The table below lists the maximum gap near the Fermi level and distance to the site's neighbours of 10 point defects in crystals that contain oxygen, all of which I calculated with PBE in VASP 6.6.1.

```
crystal    crystal structure                      defect  max. gap near the Fermi level (eV)  mean distance to neighbours (Å)
ScAlO3                    Cm                      25% Ti                               3.098                           1.8906
SnO2                P4_2/mnm  Al-doped, cell of 24 atoms                               1.046                           1.9676
LuNbSi2O8              I-4m2  In-doped, cell of 48 atoms                               3.136                           2.0010
Ta3NbN4O4                 Cm                     12.5% C                               1.376                           2.0015
MgGa2O4               spinel  Li-doped, cell of 28 atoms                               3.293                           2.0017
HfSi3O8                 P2/m                     12.5% N                               0.859                           2.0029
Ta2O5                   Cmmm  Ti-doped, cell of 28 atoms                               2.228                           2.0038
LiMg6GaO8             P4/mmm  Au-doped, cell of 32 atoms                               0.844                           2.2784
SiO2                  rutile                       25% F                               1.704                           2.2898
Y3TaO7                  Cmcm                    16.7% Zr                               2.716                           2.3229
```

For these crystals, knowing the maximum gap near the Fermi level does not tell me much about the distance to the site's neighbours. At the top of the range for distance to the site's neighbours is Y3TaO7 with 16.7% Zr with 2.3229 Å, and at the bottom is ScAlO3 with 25% Ti with 1.8906 Å.